# Calculated density and volume per atom of crystals that contain tellurium

Using VASP with PBE+D3(BJ), the density and volume per atom were calculated for 8 crystals that contain tellurium, and the results are collected below. These results do not indicate whether each crystal can actually be prepared. Some of the crystals exist only in calculations.

```
crystal       structure  density (g/cm³)  volume per atom (Å³)
Ga2Sb4Te3Se6         Cm              6.3                 26.14
ZrHfTeSe3            Pm              6.9                 25.53
BiSb3Te6           R-3m              7.0                 31.96
TiMo3Te4Se4        P3m1              7.3                 22.14
Bi2Te2S             R3m              7.7                 30.54
TiWTeSe3           P3m1              7.7                 21.40
NbWTe2SeS          P3m1              8.1                 21.94
W3MoTeSe7            Pm              8.8                 20.98
```

- Of all entries, the volume per atom is largest for BiSb3Te6, at 31.96 Å³, and smallest for W3MoTeSe7, at 20.98 Å³.
- The table shows volume per atom and density moving in opposite directions: where the volume per atom is larger, the density is mostly lower.
- The tendency does not hold for BiSb3Te6 compared with Ga2Sb4Te3Se6. Although the volume per atom of BiSb3Te6 is larger, 31.96 Å³ as opposed to 26.14 Å³, its density of 7.0 g/cm³ is higher than the 6.3 g/cm³ of Ga2Sb4Te3Se6.
- In comparison with Ga2Sb4Te3Se6, the crystal BiSb3Te6 has more volume per atom yet a higher density. The reason is the mean atomic mass: 134 u for BiSb3Te6 and 99 u for Ga2Sb4Te3Se6.
- For the 3 crystals that contain tungsten, the volume per atom averages 21.44 Å³. The remaining crystals average 27.26 Å³.